For 13 crystals that contain aluminium, the table gives the effective electron mass and effective hole mass, as calculated with GLLB-SC in GPAW 26.7.0. The crystal structures were relaxed beforehand with PBE. The mean atomic mass follows directly from the formula and was not calculated.

| crystal | structure | mean atomic mass (u) | electron mass (mₑ) | hole mass (mₑ) |
|---|---|---|---|---|
| Al2O3 | C2/m | 20.4 | 0.422 | 5.71 |
| Sc2AlN3 | P-3m1 | 26.5 | 0.390 | 0.53 |
| GaAlN2 | R3m | 31.2 | 0.236 | 0.48 |
| Al2GaInN4 | Pm | 36.8 | 0.237 | 0.65 |
| GaAlP2 | R3m | 39.7 | 0.337 | 0.30 |
| YScAlInN4 | Cm | 41.5 | 0.275 | 0.83 |
| AlGa3In2N6 | Cm | 45.8 | 0.157 | 0.46 |
| AlIn2N3 | I-4m2 | 49.8 | 0.124 | 0.24 |
| AlGaAsP | R3m | 50.7 | 0.135 | 0.26 |
| GaAlAs2 | R3m | 61.6 | 0.072 | 0.16 |
| AlIn4P5 | Imm2 | 64.1 | 0.109 | 0.23 |
| AlGa5As6 | P3m1 | 68.8 | 0.037 | 0.10 |
| GaAlSb2 | R3m | 85.1 | 0.033 | 0.09 |

Effective electron mass and mean atomic mass mostly run opposite: a larger effective electron mass usually means a lower mean atomic mass. GaAlP2 and GaAlN2 go against this. GaAlP2 has the larger effective electron mass (0.337 mₑ against 0.236 mₑ), yet its mean atomic mass is higher: 39.7 u against 31.2 u. The effective electron mass is largest for Al2O3 (0.422 mₑ) and smallest for GaAlSb2 (0.033 mₑ). For the 3 crystals that contain arsenic, the effective electron mass averages 0.081 mₑ. For the remaining crystals it averages 0.232 mₑ.

Some of these crystals exist only on paper, and calculations of this kind do not show which of them can be made.